Computed entropy at 298 K, Grüneisen parameter and Debye temperature of selected crystals that contain platinum

Calculated values of entropy at 298 K, Grüneisen parameter and Debye temperature for 17 crystals that contain platinum follow. Method: PBEsol. Program: VASP.

```
crystal     structure  entropy at 298 K (J/(K·mol of atoms))  Grüneisen parameter at 300 K  elastic Debye temperature (K)
PtP2             Pa-3                                   21.1                           1.3                          488.4
PtAs2            Pa-3                                   29.7                           1.5                          371.5
CoPtO2           R-3m                                   16.9                           1.5                          470.1
Li2AlPt         F-43m                                   24.9                           1.5                          332.4
AlPt             Pnma                                   32.0                           1.6                          301.7
HfPt             Cmcm                                   42.0                           1.9                          242.9
Al3PtRhRu        P4mm                                   27.2                           2.1                          445.4
Cu6AuPt         Fm-3m                                   34.6                           2.2                          336.7
CuPt           P4/mmm                                   36.7                           2.2                          295.8
NbPt2            Immm                                   36.4                           2.4                          358.2
PtRh           P4/mmm                                   35.4                           2.4                          369.7
CuPt3      Cu3Au type                                   37.6                           2.4                          290.2
Pt2W             Immm                                   36.9                           2.4                          367.9
Sc3Au2Pt        P-3m1                                   45.7                           2.5                          248.1
AgPt3      Cu3Au type                                   39.3                           2.5                          269.6
PtRu           P4/mmm                                   34.6                           2.5                          427.0
Pt2Mo            Immm                                   35.2                           2.6                          396.6
```

PtP2 has the highest Debye temperature in the table (488.4 K), and HfPt has the lowest Debye temperature (242.9 K). Where the entropy at 298 K is higher, the Debye temperature is usually lower. One case against the trend: for Pt2Mo the entropy at 298 K is 35.2 J/(K·mol of atoms) and the Debye temperature is 396.6 K, for Li2AlPt the entropy at 298 K is 24.9 J/(K·mol of atoms) and the Debye temperature is 332.4 K. The higher entropy at 298 K here comes with the higher Debye temperature.